Listed here are the minimum optical phonon frequency, elastic constant C33 and elastic constant C12 of 11 crystals of space group R-3m that contain fluorine. All values were obtained from PBEsol calculations run in VASP.

```
crystal  min. optical phonon at Γ (cm⁻¹)  C33 (GPa)  C12 (GPa)
LuOF                                98.1        218        115
LaOF                               101.9        180         89
BaSiF6                              11.4        133         42
CaPbF4                              87.3        123         64
BaCaF4                              95.2        118         60
BaTiF6                             −25.4        115         44
BaPbF6                             −56.3        113         40
SrPbF4                              67.5        111         56
BaSrF4                              78.7        108         49
KAuF6                              −47.7         40         14
Cs2HF                               41.9         26         10
```

On the whole, minimum optical phonon frequency increases along with elastic constant C12: where the elastic constant C12 is higher, the minimum optical phonon frequency is usually higher too. A counterexample is given by BaTiF6 and Cs2HF. Although BaTiF6 has the higher elastic constant C12 (44 GPa against 10 GPa), a lower minimum optical phonon frequency is obtained for it (−25.4 cm⁻¹ against 41.9 cm⁻¹). Of all entries, LuOF has the highest elastic constant C12, at 115 GPa, while Cs2HF has the lowest elastic constant C12, at 10 GPa.

Any phonon frequency shown with a minus sign is imaginary. Its presence means that the structure cannot be regarded as stable in this form.